**Values of Young's modulus and bulk modulus obtained for crystals that contain boron**

The table below lists the Young's modulus and bulk modulus of 10 crystals that contain boron, as calculated with PET-OMAD-S in UPET 0.3.1. No calculation was needed for the mean atomic mass, which was derived from the formula of each crystal.

```
crystal	structure	Young's modulus (GPa)	bulk modulus (GPa)	mean atomic mass (u)
Ta6Si2B	P-62m	274.7	204.71	128
TaB	rock salt	417.4	242.03	96
In3BSb2As2	Amm2	58.2	53.64	94
InBSbP	P3m1	107.1	73.84	70
MgNi3B	Pm-3m	164.1	156.01	42
Ga2BP3	I-4m2	152.9	101.90	41
Al2Ga3BP6	Cm	130.2	88.92	38
AlGa3B2P6	Cm	145.9	98.94	37
TiB	rock salt	173.9	169.45	29
BN	rock salt	821.8	372.01	12
```

Every crystal held the same position in the ranking by bulk modulus as in the ranking by Young's modulus. The bulk modulus ranged from 53.64 GPa for In3BSb2As2 to 372.01 GPa for BN. Splitting the table gave a mean bulk modulus of 90.90 GPa for the 4 crystals that contain phosphorus and of 199.64 GPa for the others.

The calculations said nothing about whether all of these crystals could be made. Several of them had only been proposed on paper.